This table collects the calculated minimum direct gap and ionisation energy of 10 films that contain yttrium. GPAW serves for all calculations, which use PBE0@PBE. Before computing these values, we optimize the structures with PBE.

```json
[
  {"crystal": "YTeF(100)", "crystal structure": "P4/nmm", "film": "8.1 Å", "minimum direct gap (eV)": 2.8, "ionisation energy (eV)": 5.7},
  {"crystal": "Y2SeO2(11-20)", "crystal structure": "P-3m1", "film": "7.7 Å", "minimum direct gap (eV)": 4.0, "ionisation energy (eV)": 5.4},
  {"crystal": "YIn3O6(0001)", "crystal structure": "–", "film": "10 Å, Y at the surface", "minimum direct gap (eV)": 4.1, "ionisation energy (eV)": 5.3},
  {"crystal": "LaYO3(11-20)", "crystal structure": "P3m1", "film": "5.7 Å", "minimum direct gap (eV)": 4.7, "ionisation energy (eV)": 5.4},
  {"crystal": "YClO(100)", "crystal structure": "P4/nmm", "film": "5.9 Å", "minimum direct gap (eV)": 5.7, "ionisation energy (eV)": 8.1},
  {"crystal": "YNbO4(001)", "crystal structure": "P2/c", "film": "8.0 Å", "minimum direct gap (eV)": 6.3, "ionisation energy (eV)": 8.8},
  {"crystal": "YAlO3(11-20)", "crystal structure": "R-3c", "film": "10.6 Å", "minimum direct gap (eV)": 6.4, "ionisation energy (eV)": 8.1},
  {"crystal": "YTaO4(010)", "crystal structure": "P2/c", "film": "16.6 Å", "minimum direct gap (eV)": 6.9, "ionisation energy (eV)": 9.2},
  {"crystal": "NaYF4(11-20)", "crystal structure": "R-3m", "film": "5.9 Å", "minimum direct gap (eV)": 8.8, "ionisation energy (eV)": 10.3},
  {"crystal": "YF3(010)", "crystal structure": "Pnma", "film": "6.9 Å", "minimum direct gap (eV)": 10.1, "ionisation energy (eV)": 11.3}
]
```

YF3(010) has the largest minimum direct gap in the table (10.1 eV), and YTeF(100) has the smallest minimum direct gap (2.8 eV). A larger minimum direct gap mostly goes with a higher ionisation energy in this set. YIn3O6(0001) and YTeF(100) illustrate a departure: the minimum direct gap is 4.1 eV for YIn3O6(0001) and 2.8 eV for YTeF(100), but the ionisation energy of YIn3O6(0001) (5.3 eV) is lower than that of YTeF(100) (5.7 eV).